The data set covers 7 sheets that contain sulfur. For each crystal it gives work function and density of states near the Fermi level, calculated with vdW-DF-cx using SIESTA 5.4.2. Before these calculations, all structures had been relaxed with PBE+D3(BJ).

\begin{tabular}{lrrr}
\hline
crystal & form & work function (eV) & DOS within 0.2 eV of the Fermi level (states/eV per atom) \\
\hline
ReMo4S10 & single layer & 4.307 & 0.35 \\
ReMoS4 & single layer & 4.554 & 0.51 \\
GeSeS & 3 layers & 5.712 & 0.11 \\
NbWS4 & 2 layers & 5.893 & 0.46 \\
TaWS4 & 2 layers & 6.035 & 0.41 \\
Ta2WS6 & single layer & 6.083 & 0.55 \\
TaS2 & 3 layers & 6.122 & 0.76 \\
\hline
\end{tabular}

The density of states near the Fermi level ranges from 0.11 states/eV per atom for GeSeS to 0.76 states/eV per atom for TaS2. The densities of states near the Fermi level mostly follow the work functions. A crystal with a larger work function usually has a higher density of states near the Fermi level. TaWS4 and ReMoS4 are one exception to this. The work function of TaWS4 is larger (6.035 eV against 4.554 eV). Its density of states near the Fermi level is lower (0.41 states/eV per atom against 0.51 states/eV per atom). For the 3 crystals that contain tantalum, the density of states near the Fermi level averages 0.57 states/eV per atom. For all others it averages 0.36 states/eV per atom.